# Crystals of space group R3m: elastic constant C13 and bulk modulus

This table holds calculated elastic constant C13 and bulk modulus for 14 crystals of space group R3m. The method was PET-MAD-S 1.6+D3(BJ), and the program UPET.

```
crystal	C13 (GPa)	bulk modulus (GPa)
Ga5AsP4	36.1	78
Al5SbAs3P	35.1	68
In5As2P3	38.0	63
Ga3In2As4P	33.0	63
In8As5P3	37.1	61
GaCuTeS	31.1	60
Al2SbAs	32.2	60
CdHg4S5	45.4	58
Zn2PBr	11.4	40
ScSbTeSe2	22.0	40
Zn2PI	11.0	38
Bi2TeSeS	22.8	36
In4TeSe2S	13.7	29
NaGaTeS	17.1	29
```

The data show that a higher elastic constant C13 is usually found alongside a higher bulk modulus. Ga3In2As4P and CdHg4S5 do not follow the tendency. The bulk modulus is 63 GPa for Ga3In2As4P and 58 GPa for CdHg4S5, so higher for Ga3In2As4P, while the elastic constant C13 of Ga3In2As4P (33.0 GPa) is lower than that of CdHg4S5 (45.4 GPa). A mean bulk modulus of 66 GPa is found for the 6 crystals that contain arsenic, and one of 41 GPa for the others.